Films with (11-20) faces that contain sulfur: calculated band gap and electron affinity

Below are band gap and electron affinity for 8 films with (11-20) faces that contain sulfur. All numbers come from PBEsol calculations run in GPAW 26.7.0.

\begin{tabular}{lrrrr}
\hline
crystal & crystal structure & film & band gap (eV) & electron affinity (eV) \\
\hline
Mg3Se2S(11-20) & P3m1 & 6.2 Å & 2.71 & 3.269 \\
Zn3SeS2(11-20) & P3m1 & 3.9 Å & 2.70 & 3.290 \\
MgZn3S4(11-20) & P3m1 & 9.6 Å & 2.71 & 3.436 \\
LiInS2(11-20) & R3m & 7.5 Å & 2.48 & 3.918 \\
ZnCd2Te2S(11-20) & P3m1 & 8.6 Å & 1.47 & 3.943 \\
InTlS2(11-20) & R-3m & 5.8 Å & 0.84 & 4.006 \\
ZnHgS2(11-20) & R3m & 4.0 Å & 1.88 & 4.010 \\
InAgS2(11-20) & P3m1 & 6.1 Å & 0.85 & 4.621 \\
\hline
\end{tabular}

- Broadly, where the electron affinity is larger, the band gap is smaller.
- MgZn3S4(11-20) and Zn3SeS2(11-20) go against this: MgZn3S4(11-20) has the larger electron affinity (3.436 eV against 3.290 eV), yet its band gap is larger, 2.71 eV against 2.70 eV.
- Splitting the table, the 3 crystals that contain indium give a mean band gap of 1.39 eV, and the remaining ones 2.29 eV.
- With electron affinities of 3.918 eV and 3.943 eV, LiInS2(11-20) and ZnCd2Te2S(11-20) are close, but their band gaps of 2.48 eV and 1.47 eV are not.